In the table, 8 crystals of space group P4mm appear with their formation energy, mean nearest-neighbour distance and maximum zone-centre phonon frequency without LO shift. Each value was calculated with PET-OMat-S in UPET 0.3.1. Calculations of this kind did not show whether all of these crystals can be made, and some of them exist only on paper.

| crystal | formation energy (eV/atom) | mean nearest-neighbour distance (Å) | max. phonon at Γ, no LO shift (cm⁻¹) |
|---|---|---|---|
| CoNiRu2Si8 | -0.35 | 2.377 | 362.54 |
| CoNi2IrSi8 | -0.42 | 2.345 | 390.66 |
| In4Cu3Sn | 0.09 | 2.895 | 132.41 |
| TiNbCr2N2 | -0.90 | 2.041 | 584.04 |
| TaNbW2CN3 | -0.45 | 2.186 | 636.16 |
| MnFe3Ni3Pd | -0.04 | 2.526 | 267.84 |
| CsSrAl7Ge | -0.07 | 2.841 | 316.54 |
| MgV2C2 | 0.00 | 2.029 | 615.84 |

On the whole, the maximum zone-centre phonon frequency without LO shift was lower where the mean nearest-neighbour distance was larger. This did not hold for TaNbW2CN3 and TiNbCr2N2. Although the mean nearest-neighbour distance was larger for TaNbW2CN3 (2.186 Å) than for TiNbCr2N2 (2.041 Å), the maximum zone-centre phonon frequency without LO shift of TaNbW2CN3 (636.16 cm⁻¹) was higher than that of TiNbCr2N2 (584.04 cm⁻¹). The largest mean nearest-neighbour distance in the table belonged to In4Cu3Sn, at 2.895 Å, while MgV2C2 had the smallest mean nearest-neighbour distance, at 2.029 Å.